## Table of mean nearest-neighbour distance and electron affinity for films with (100) faces

We calculated the mean nearest-neighbour distance and electron affinity of 15 films with (100) faces with PBE in GPAW 26.7.0. The table reports the results.

```json
[
  {"crystal": "CO2(100)", "crystal structure": "P4_12_12", "film": "4.1 Å", "mean nearest-neighbour distance (Å)": 1.246, "electron affinity (eV)": 3.268},
  {"crystal": "SiO2(100)", "crystal structure": "P2_1", "film": "4.4 Å", "mean nearest-neighbour distance (Å)": 1.648, "electron affinity (eV)": 2.966},
  {"crystal": "CaPbB4C4(100)", "crystal structure": "I422", "film": "10.8 Å", "mean nearest-neighbour distance (Å)": 1.738, "electron affinity (eV)": 4.046},
  {"crystal": "CaTa2O6(100)", "crystal structure": "P4_2/mnm", "film": "9.8 Å", "mean nearest-neighbour distance (Å)": 1.967, "electron affinity (eV)": 4.561},
  {"crystal": "HfO2(100)", "crystal structure": "P4_2/mnm", "film": "7.3 Å", "mean nearest-neighbour distance (Å)": 2.024, "electron affinity (eV)": 3.803},
  {"crystal": "ZrHfO4(100)", "crystal structure": "Cmmm", "film": "10.4 Å", "mean nearest-neighbour distance (Å)": 2.035, "electron affinity (eV)": 4.361},
  {"crystal": "GeSe2(100)", "crystal structure": "Fdd2", "film": "12.7 Å", "mean nearest-neighbour distance (Å)": 2.374, "electron affinity (eV)": 4.259},
  {"crystal": "Ga4InAs5(100)", "crystal structure": "Imm2", "film": "6.2 Å", "mean nearest-neighbour distance (Å)": 2.506, "electron affinity (eV)": 4.576},
  {"crystal": "In2TeS(100)", "crystal structure": "Pmn2_1", "film": "4.3 Å", "mean nearest-neighbour distance (Å)": 2.592, "electron affinity (eV)": 4.361},
  {"crystal": "NaBiS2(100)", "crystal structure": "Fdd2", "film": "6.1 Å", "mean nearest-neighbour distance (Å)": 2.653, "electron affinity (eV)": 3.982},
  {"crystal": "MnCdTe2(100)", "crystal structure": "Pmn2_1", "film": "4.6 Å", "mean nearest-neighbour distance (Å)": 2.701, "electron affinity (eV)": 3.968},
  {"crystal": "GeTe(100)", "crystal structure": "Pnma", "film": "6.0 Å", "mean nearest-neighbour distance (Å)": 2.732, "electron affinity (eV)": 3.354},
  {"crystal": "AlIn2Sb3(100)", "crystal structure": "I-4m2", "film": "6.9 Å", "mean nearest-neighbour distance (Å)": 2.782, "electron affinity (eV)": 4.483},
  {"crystal": "Cs2CdCl4(100)", "crystal structure": "I4/mmm", "film": "8.1 Å", "mean nearest-neighbour distance (Å)": 2.863, "electron affinity (eV)": 2.807},
  {"crystal": "Cs2Se3(100)", "crystal structure": "Cmc2_1", "film": "8.1 Å", "mean nearest-neighbour distance (Å)": 2.873, "electron affinity (eV)": 3.256}
]
```

The mean nearest-neighbour distance ranges from 1.246 Å for CO2(100) to 2.873 Å for Cs2Se3(100). Within this set, knowing the mean nearest-neighbour distance of a crystal says little about its electron affinity.